All 13 films with (11-20) faces in the table were run with revTPSS in VASP 6.6.1, and the columns give electron affinity, band gap and ionisation energy. All calculations start from structures already relaxed with PBE.

\begin{tabular}{lrrrrr}
\hline
crystal & crystal structure & film & electron affinity (eV) & band gap (eV) & ionisation energy (eV) \\
\hline
LaCuO2(11-20) & – & 8 Å, La at the surface & 1.41 & 2.2 & 3.6 \\
CaMg2BiAs(11-20) & – & 10 Å, As at the surface & 3.07 & 0.8 & 3.9 \\
CaMg2Bi2(11-20) & – & 10 Å, Bi at the surface & 3.36 & 0.8 & 4.1 \\
SiGe(11-20) & P-3m1 & 11.9 Å, H-capped & 3.55 & 1.0 & 4.5 \\
InAlSb2(11-20) & R3m & 6.8 Å & 4.65 & 0.2 & 4.8 \\
CdPbTeSe(11-20) & R3m & 8.7 Å & 3.38 & 1.8 & 5.2 \\
InN(11-20) & wurtzite & 9.0 Å & 4.89 & 0.4 & 5.3 \\
ZnHg4Se5(11-20) & R3m & 8.7 Å & 4.65 & 0.8 & 5.5 \\
MgScGaO4(11-20) & R3m & 8.3 Å & 2.58 & 3.2 & 5.7 \\
BaSrF4(11-20) & R-3m & 6.4 Å & 0.74 & 5.4 & 6.2 \\
YAlO3(11-20) & – & 11 Å, O at the surface & 2.29 & 4.2 & 6.5 \\
Mg4CdS5(11-20) & R3m & 4.1 Å & 3.20 & 3.4 & 6.6 \\
CdMoSnO6(11-20) & P312 & 10.7 Å & 5.40 & 2.0 & 7.4 \\
\hline
\end{tabular}

Of all entries, BaSrF4(11-20) shows the largest band gap, 5.4 eV, and InAlSb2(11-20) the smallest, 0.2 eV. In general, a larger band gap goes with a smaller electron affinity in this table. CdMoSnO6(11-20) goes against this: its band gap is larger than that of CaMg2BiAs(11-20) (2.0 eV against 0.8 eV), yet its electron affinity is larger, 5.40 eV against 3.07 eV.